# Table of density of states near the Fermi level and lattice parameter a for crystals of space group P4mm that contain ruthenium

We look at 7 crystals of space group P4mm that contain ruthenium in this table. The density of states near the Fermi level and lattice parameter a were calculated with PBEsol, using CP2K.

| crystal | DOS within 0.2 eV of the Fermi level (states/eV per atom) | a (Å) |
|---|---|---|
| TiTaCo3Ru3 | 1.2 | 3.707 |
| TaCo3Ru3W | 0.9 | 3.724 |
| TaCo3Ru3Mo | 0.9 | 3.718 |
| ZrRu2MoN2 | 0.8 | 2.991 |
| TiRu2MoN2 | 0.8 | 2.982 |
| HfRu2MoN2 | 0.8 | 3.004 |
| Al5Ni3CuRu | 0.3 | 2.955 |

Compare the lattice parameter a with the density of states near the Fermi level. On the whole, a larger lattice parameter a comes with a higher density of states near the Fermi level. Take TaCo3Ru3W and TiTaCo3Ru3. The lattice parameter a of TaCo3Ru3W is larger, 3.724 Å against 3.707 Å. But its density of states near the Fermi level is lower, 0.9 states/eV per atom against 1.2 states/eV per atom. The mean lattice parameter a is 3.716 Å for the 3 crystals that contain tantalum. It is 2.983 Å for all the others. Some of these crystals exist only on paper. Calculations of this kind cannot show which of them can be made.